Calculated minimum direct gaps across crystals of four elements

The values of minimum direct gaps in the table come from PBEsol+U calculations in SIESTA 5.4.2 on 7 crystals of four elements. The structures come from a prior relaxation with r2SCAN. The column for mean atomic mass follows directly from each formula and involves no calculation of the crystal.

| crystal | minimum direct gap (eV) | mean atomic mass (u) |
|---|---|---|
| V2GaInO8 (P-1) | 2.1 | 34.5 |
| BaMnSbF (P4/nmm) | 1.2 | 83.3 |
| ZrHf2GeO8 (Cm) | 3.7 | 54.1 |
| CuAgSb2Se4 (Pmn2_1) | 0.7 | 91.4 |
| CuAgSb2S4 (Pmn2_1) | 1.0 | 67.9 |
| V2GaBiO8 (P-1) | 2.1 | 42.4 |
| BaZr2PbO6 (P4mm) | 3.4 | 62.3 |

A larger minimum direct gap tends to go with a lower mean atomic mass in this set. ZrHf2GeO8 and V2GaInO8 run against this tendency: ZrHf2GeO8 has the larger minimum direct gap of the two (3.7 eV against 2.1 eV), yet its mean atomic mass, 54.1 u, is higher than that of V2GaInO8, 34.5 u. Of all entries, ZrHf2GeO8 has the largest minimum direct gap, at 3.7 eV, and CuAgSb2Se4 has the smallest, at 0.7 eV.

The calculations do not tell whether each of these crystals can actually be made. Some of them exist only on paper.